Below are calculated values of the maximum gap near the Fermi level, defect formation energy and outward shift of the neighbours for 10 point defects in crystals that contain aluminium, obtained with PBE in the unnamed code.

| crystal | crystal structure | defect | max. gap near the Fermi level (eV) | defect formation energy (eV) | mean outward shift of neighbours (Å) |
|---|---|---|---|---|---|
| TaNbAl2Pb4O12 | I4/mmm | O vacancy (next to 1 Al and 1 Nb), cell of 39 atoms | 1.4 | 5.02 | 0.2 |
| AlInCu2O4 | P-3m1 | In vacancy, cell of 31 atoms | 1.0 | 4.82 | 0.1 |
| Al5As3P2 | R3m | Al-on-P antisite (site 2 of 2), cell of 70 atoms | 0.5 | 4.11 | 0.2 |
| AlGa5In2N8 | Pm | N vacancy (site 8 of 8), cell of 31 atoms | 0.8 | 3.44 | 0.0 |
| GaAlP2 | P-4m2 | P-on-Ga antisite, cell of 32 atoms | 0.6 | 2.60 | 0.0 |
| Al2In2AsP3 | Amm2 | In-on-Al antisite (next to 4 P), cell of 32 atoms | 1.2 | 0.67 | 0.1 |
| Al2InSb3 | Cm | Al-on-In antisite (site 2 of 2), cell of 24 atoms | 0.6 | −0.10 | −0.1 |
| AlGaIn2N4 | I-4 | Al-on-Ga antisite, cell of 32 atoms | 0.9 | −1.82 | −0.1 |
| Al2InN3 | Cmc2_1 | Al-on-In antisite, cell of 48 atoms | 2.2 | −2.52 | −0.2 |
| AlInO3 | R3m | Al-on-In antisite, cell of 35 atoms | 2.0 | −3.12 | −0.2 |

On the whole, crystals with a higher defect formation energy also tend to have a larger outward shift of the neighbours, although the trend is not without exceptions. The N vacancy in AlGa5In2N8 and the In-on-Al antisite in Al2In2AsP3 run against this tendency. Although the defect formation energy of the N vacancy in AlGa5In2N8 is higher, 3.44 eV as against 0.67 eV, its outward shift of the neighbours (0.0 Å) is smaller than that of the In-on-Al antisite in Al2In2AsP3 (0.1 Å). At one end of the range sits the O vacancy in TaNbAl2Pb4O12, whose defect formation energy is 5.02 eV, and at the other end sits the Al-on-In antisite in AlInO3, with −3.12 eV. The 7 crystals that contain indium have a mean defect formation energy of 0.20 eV, compared with 3.91 eV for the others.

All defects are taken as neutral, with energies referred to atoms exchanged with the pure elements.